**Computed distance to the site's neighbours and change in volume per atom for point defects in crystals that contain germanium**

In a series of tblite 0.8.0 calculations with GFN1-xTB, the distance to the site's neighbours and change in volume per atom were determined for 10 point defects in crystals that contain germanium, and the table summarizes the outcome.

\begin{tabular}{lrrrr}
\hline
crystal & crystal structure & defect & mean distance to neighbours (Å) & change in volume (\%) \\
\hline
Si4Ge3Sn5 & P3m1 & 20\% Sb & 2.7488 & 0.2 \\
GeSn & Imm2 & In-doped, cell of 30 atoms & 2.6987 & -2.3 \\
SiGe & P2\_1/m & Bi-doped, −1.2\% biaxial strain in the (001) plane, cell of 32 atoms & 2.6771 & 1.7 \\
Si5Ge3 & Pmm2 & Bi-doped, +1.5\% biaxial strain in the (001) plane, cell of 32 atoms & 2.6725 & 1.1 \\
SiGeSn2 & P-4m2 & As-doped, cell of 32 atoms & 2.6652 & 0.4 \\
SiGe2Sn & P3m1 & 25\% As, +2\% biaxial strain in the (0001) plane & 2.5980 & -0.2 \\
SiGe4Sn3 & P-43m & 12.5\% P & 2.5283 & -9.8 \\
Si3Ge4Sn & I2\_12\_12\_1 & Ga-doped, cell of 32 atoms & 2.5117 & 0.9 \\
SiGe4 & R-3m & Al-doped, cell of 30 atoms & 2.5045 & 0.4 \\
GeC & P6\_3mc & Sb-doped, cell of 36 atoms & 2.2561 & 1.6 \\
\hline
\end{tabular}

The change in volume per atom spans a range from -9.8 % for SiGe4Sn3 with 12.5% P up to 1.7 % for Bi-doped SiGe. The values of distance to the site's neighbours give no useful indication of the change in volume per atom within this set of crystals.

The 6 crystals that contain tin have a mean change in volume per atom of -1.8 %, while the remaining crystals average 1.2 %. For SiGe4Sn3 with 12.5% P the distance to the site's neighbours is 2.5283 Å and for Ga-doped Si3Ge4Sn it is 2.5117 Å, so the two hardly differ, yet the change in volume per atom amounts to -9.8 % in the first case and 0.9 % in the second.